Crystals of space group I4/mmm, minimum direct gaps from calculation

Table contents: minimum direct gaps of 11 crystals of space group I4/mmm, from HSE06 calculations performed with the unnamed code. Structural relaxation was performed with PBEsol before the property calculations. Mean atomic masses are derived from the formulae and do not result from the calculations.

```
crystal      minimum direct gap (eV)  mean atomic mass (u)
K2Na3F5                         8.02                    24
K2Na3Cl5                        6.31                    32
Sc2SeO2                         3.15                    40
YSc2InN4                        1.75                    44
Sr2Zn3As2O2                     1.57                    61
YSc2GaN4                        1.54                    38
YSc2AlN4                        1.37                    33
YSc2N3                          1.27                    37
Ba8P4H2O                        1.24                    83
Ba8As4H2O                       1.20                    94
Ba8Bi4H2O                       1.02                   130
```

K2Na3F5 has the largest minimum direct gap in the table (8.02 eV), and Ba8Bi4H2O has the smallest minimum direct gap (1.02 eV). Crystals with a larger minimum direct gap tend to have a lower mean atomic mass.

Compared with YSc2AlN4, Sc2SeO2 has a larger minimum direct gap (3.15 eV against 1.37 eV), while its mean atomic mass is higher (40 u against 33 u). The minimum direct gap increases steadily in the series YSc2AlN4 1.37 eV, YSc2GaN4 1.54 eV, YSc2InN4 1.75 eV.

These calculations do not establish whether all of these crystals can be synthesised. Some are known only as computed structures.